The table below lists the density of states near the Fermi level and substitution energy of 7 vanadium-doped crystals, all calculated with PBE in VASP.

```json
[
  {"crystal": "Ti3WO8", "crystal structure": "Cmmm", "defect": "V-doped, cell of 24 atoms", "DOS within 0.4 eV of the Fermi level (states/eV per atom)": 0.455, "substitution energy (eV)": 1.596},
  {"crystal": "TaMoN2", "crystal structure": "P-3m1", "defect": "V-doped, cell of 32 atoms", "DOS within 0.4 eV of the Fermi level (states/eV per atom)": 0.426, "substitution energy (eV)": -1.124},
  {"crystal": "NbSi2", "crystal structure": "P6_422", "defect": "V-doped, cell of 27 atoms", "DOS within 0.4 eV of the Fermi level (states/eV per atom)": 0.344, "substitution energy (eV)": 0.448},
  {"crystal": "TaSiGe", "crystal structure": "P3_212", "defect": "V-doped, cell of 27 atoms", "DOS within 0.4 eV of the Fermi level (states/eV per atom)": 0.339, "substitution energy (eV)": 0.209},
  {"crystal": "Ti2CN", "crystal structure": "P4/mmm", "defect": "V-doped, cell of 32 atoms", "DOS within 0.4 eV of the Fermi level (states/eV per atom)": 0.332, "substitution energy (eV)": 1.107},
  {"crystal": "TaNb2P3", "crystal structure": "P-6m2", "defect": "V-doped, cell of 24 atoms", "DOS within 0.4 eV of the Fermi level (states/eV per atom)": 0.292, "substitution energy (eV)": 0.646},
  {"crystal": "TaSi3C4", "crystal structure": "P3m1", "defect": "V-doped, cell of 32 atoms", "DOS within 0.4 eV of the Fermi level (states/eV per atom)": 0.217, "substitution energy (eV)": -0.318}
]
```

Knowing the substitution energy of a crystal in this table tells us little about its density of states near the Fermi level. Among the entries, 4 crystals contain tantalum. Their substitution energy averages −0.147 eV, while the others average 1.050 eV.